## Fluorine-doped crystals: maximum atomic spin moment and gap between filled and empty levels

The table below gives the maximum atomic spin moment and gap between filled and empty levels for 18 fluorine-doped crystals. All numbers come from r2SCAN calculations run in VASP 6.6.1.

| crystal | crystal structure | defect | max. spin moment of an atom (μB) | gap between filled and empty levels (eV) |
|---|---|---|---|---|
| Nb2Cu3O8 | P-1 | F-doped, cell of 26 atoms | 0.6 | 0.00 |
| CuMoO4 | P-1 | F-doped, cell of 24 atoms | 0.6 | 0.00 |
| ZnCr2O4 | I4_1/amd | F-doped, cell of 28 atoms | 3.2 | 0.00 |
| YScO3 | R32 | F-doped, cell of 30 atoms | 0.2 | 0.00 |
| ThO2 | fluorite | F-doped, cell of 24 atoms | 0.1 | 0.00 |
| NiMoO4 | P2/c | F-doped, cell of 24 atoms | 1.6 | 0.00 |
| LuScSi2O7 | C2 | F-doped, cell of 33 atoms | 0.5 | 0.05 |
| BaO2 | Pnma | F-doped, cell of 24 atoms | 0.4 | 0.16 |
| VS2O8 | R3 | F-doped, cell of 33 atoms | 1.8 | 0.21 |
| Si | diamond | F-doped, cell of 32 atoms | 0.2 | 0.27 |
| Zr2HfTiO8 | I-42m | F-doped, cell of 24 atoms | 0.8 | 0.35 |
| LiCrO2 | R-3m | F-doped, cell of 28 atoms | 3.1 | 0.37 |
| Y2Ti2O7 | Fd-3m | F-doped, cell of 44 atoms | 0.4 | 0.43 |
| LiO | P6_3/mmc | F-doped, cell of 32 atoms | 0.7 | 0.72 |
| Li2MnO3 | C2/m | F-doped, cell of 36 atoms | 3.6 | 0.74 |
| La4Zr3HfO14 | R-3m | F-doped, cell of 44 atoms | 0.2 | 1.02 |
| CaCO3 | R-3c | F-doped, cell of 40 atoms | 0.5 | 1.14 |
| SbAsO4 | – | F-doped, sheet, cell of 24 atoms | 0.2 | 1.34 |

In this table, the gap between filled and empty levels and the maximum atomic spin moment are not clearly related.